### A table of band gaps for crystals of space group I-42d

This table brings together 14 crystals of space group I-42d and their band gaps. The numbers come from PBE calculations run in GPAW. The structures used here come from an earlier relaxation with PBEsol. The mean atomic mass is included for reference and follows from the formula alone.

| crystal | band gap (eV) | mean atomic mass (u) |
|---|---|---|
| HfSi2N4 | 3.173 | 42 |
| ZnBeO2 | 2.793 | 27 |
| ZnSiP2 | 1.283 | 39 |
| ZnGeP2 | 1.181 | 50 |
| AlAgTe2 | 1.169 | 98 |
| BeSnO2 | 0.599 | 40 |
| GaCuSe2 | 0.219 | 73 |
| CuAsSe2 | 0.210 | 74 |
| WSiC2 | 0.000 | 59 |
| SnPbAs2 | 0.000 | 119 |
| InAgSe2 | 0.000 | 95 |
| InCuSe2 | 0.000 | 84 |
| CdGeAs2 | 0.000 | 84 |
| CdSnAs2 | 0.000 | 95 |

If we split the table, the 3 crystals that contain zinc come to a mean band gap of 1.752 eV, against 0.488 eV for all others. On the whole, crystals with a higher mean atomic mass have a smaller band gap, though not every pair follows this. Not all crystals follow this pattern. The mean atomic mass is higher for AlAgTe2 (98 u) than for WSiC2 (59 u), whereas the band gap of AlAgTe2 (1.169 eV) is larger than that of WSiC2 (0.000 eV).